# Point defects in crystals that contain oxygen: maximum atomic spin moment and maximum gap near the Fermi level

The table lists the maximum atomic spin moment and maximum gap near the Fermi level of 9 point defects in crystals that contain oxygen, calculated with vdW-DF2 in SIESTA. Before these calculations, the crystal structures had been relaxed with PBEsol.

| crystal | crystal structure | defect | max. spin moment of an atom (μB) | max. gap near the Fermi level (eV) |
|---|---|---|---|---|
| ZrO2 | P4_2/nmc | 12.5% Ta | 0.57 | 3.86 |
| AlBO3 | R-3c | Ge-doped, cell of 40 atoms | 0.40 | 3.41 |
| BaO2 | I4/mmm | Na-doped, cell of 24 atoms | 0.10 | 2.58 |
| BaZrO3 | cubic perovskite | 8.33% N | 0.72 | 2.38 |
| ScGa2InO6 | R3 | Pb-doped, cell of 40 atoms | 0.21 | 1.50 |
| ZrHf2TiO8 | Pm | Hf vacancy (site 1 of 2), cell of 23 atoms | 0.86 | 1.41 |
| Cr2O3 | R-3c | F interstitial, cell of 41 atoms | 2.51 | 0.99 |
| BaNiO3 | P6_3mc | Cu-doped, cell of 30 atoms | 0.36 | 0.60 |
| CdSnO3 | Pnma | Cu-doped, cell of 40 atoms | 0.56 | 0.39 |

The F interstitial in Cr2O3 tops the table in maximum atomic spin moment with 2.51 μB, while Na-doped BaO2 is at the bottom with 0.10 μB. Across these crystals, maximum gap near the Fermi level and maximum atomic spin moment do not follow each other in any clear way.